For 9 point defects in crystals that contain carbon, distance to the site's neighbours and substitution energy were calculated with PET-OMat-S using UPET. The results are tabulated below.

| crystal | crystal structure | defect | mean distance to neighbours (Å) | substitution energy (eV) |
|---|---|---|---|---|
| Ti2Si3C5 | P3m1 | V-doped, cell of 30 atoms | 1.93 | 0.4 |
| Al2TeC | R3m | Ga-doped, cell of 64 atoms | 1.98 | 0.5 |
| NbSiC2 | P6_3mc | Ga-doped, cell of 32 atoms | 2.07 | 0.3 |
| Hf3TiC4 | Cmmm | Mn-doped, cell of 32 atoms | 2.22 | 3.1 |
| TiTaC2 | Pmmn | Hf-doped, cell of 32 atoms | 2.25 | 0.0 |
| Hf4C3N | Pm-3m | Nb-doped, cell of 32 atoms | 2.29 | 1.0 |
| Zr5Sn2C3 | R-3m | N-doped, cell of 30 atoms | 2.33 | -1.6 |
| ZrSiC2 | P6_3mc | La-doped, cell of 32 atoms | 2.37 | 2.5 |
| Zr5Al2C3 | R-3m | B-doped, cell of 30 atoms | 2.37 | 1.1 |

Mn-doped Hf3TiC4 has the highest substitution energy in the table, 3.1 eV. The lowest substitution energy, -1.6 eV, belongs to N-doped Zr5Sn2C3. Across these crystals, the distance to the site's neighbours gives no clear indication of the substitution energy. The defects are neutral, and their energies are for atoms exchanged with the pure elements.